# Results for point defects in crystals that contain zinc: change in volume per atom, distance to the site's neighbours and maximum gap near the Fermi level

The table lists the change in volume per atom, distance to the site's neighbours and maximum gap near the Fermi level of 10 point defects in crystals that contain zinc, calculated with PBEsol in the unnamed plane-wave code.

| crystal | crystal structure | defect | change in volume (%) | mean distance to neighbours (Å) | max. gap near the Fermi level (eV) |
|---|---|---|---|---|---|
| ZnWO4 | P2/c | Cd-doped, cell of 24 atoms | 3.61 | 2.23 | 2.89 |
| ZnIn2Se4 | I-4 | Ga-doped, +0.75% biaxial strain in the (001) plane, cell of 35 atoms | 0.81 | 2.46 | 0.86 |
| ZnAl2O4 | spinel | 12.5% Se | 1.93 | 2.15 | 2.04 |
| Zn3HgS4 | Pm | 16.7% Al, +2% biaxial strain in the (010) plane | 0.93 | 2.32 | 0.74 |
| Mg3Zn2HgO6 | C2 | Cl-doped, cell of 36 atoms | 3.59 | 2.42 | 0.95 |
| MgZnCd2S4 | Pm | 25% Cl, −1.2% biaxial strain in the (001) plane | 14.27 | 2.85 | 0.67 |
| Zn5Se2S3 | I-4m2 | Al-doped, cell of 50 atoms | 1.05 | 2.29 | 1.51 |
| Mg3ZnO4 | Cmmm | Al-doped, cell of 48 atoms | 0.99 | 1.98 | 3.12 |
| ZnSe | zinc blende | Hg-doped, cell of 54 atoms | 0.98 | 2.61 | 1.10 |
| Zn2SeS | R3m | Mg-doped, cell of 28 atoms | 1.18 | 2.48 | 1.53 |

In most cases, a larger distance to the site's neighbours was accompanied by a smaller maximum gap near the Fermi level. An exception was Hg-doped ZnSe, whose distance to the site's neighbours of 2.61 Å exceeded the 2.32 Å of Zn3HgS4 with 16.7% Al, while its maximum gap near the Fermi level of 1.10 eV was larger than the 0.74 eV of Zn3HgS4 with 16.7% Al. For the 4 crystals that contain oxygen, the distance to the site's neighbours averaged 2.19 Å. The other crystals averaged 2.50 Å.